Band gap, effective hole mass and effective electron mass for crystals that contain silicon

Calculations with PBEsol in VASP provided the band gap, effective hole mass and effective electron mass for the 8 crystals that contain silicon in the following table.

<table>
<tr><th>crystal</th><th>band gap (eV)</th><th>hole mass (mₑ)</th><th>electron mass (mₑ)</th></tr>
<tr><td>Si3Ge2 (R3m)</td><td>0.3</td><td>0.148</td><td>0.3</td></tr>
<tr><td>MgZnSi2N4 (P2_1)</td><td>3.7</td><td>1.290</td><td>0.4</td></tr>
<tr><td>Hf4Ni4Si3Pb (P-43m)</td><td>0.6</td><td>0.557</td><td>0.6</td></tr>
<tr><td>Zr2HfSiO8 (Pm)</td><td>2.7</td><td>2.024</td><td>0.7</td></tr>
<tr><td>CdCuAgSiS4 (I-4)</td><td>0.9</td><td>0.448</td><td>0.2</td></tr>
<tr><td>SrSiAs2 (I-42d)</td><td>0.6</td><td>0.231</td><td>0.4</td></tr>
<tr><td>Li2ZrSiO5 (P4/nmm)</td><td>4.7</td><td>1.513</td><td>1.1</td></tr>
<tr><td>Si2Ge3PbN8 (C2)</td><td>1.3</td><td>1.311</td><td>0.2</td></tr>
</table>

Of all entries, Zr2HfSiO8 has the largest effective hole mass (2.024 mₑ) and Si3Ge2 the smallest (0.148 mₑ). There is a tendency for the band gap to be larger where the effective hole mass is larger. Compared with CdCuAgSiS4, Hf4Ni4Si3Pb has the larger effective hole mass (0.557 mₑ against 0.448 mₑ), but its band gap, 0.6 eV, is smaller than the 0.9 eV of CdCuAgSiS4.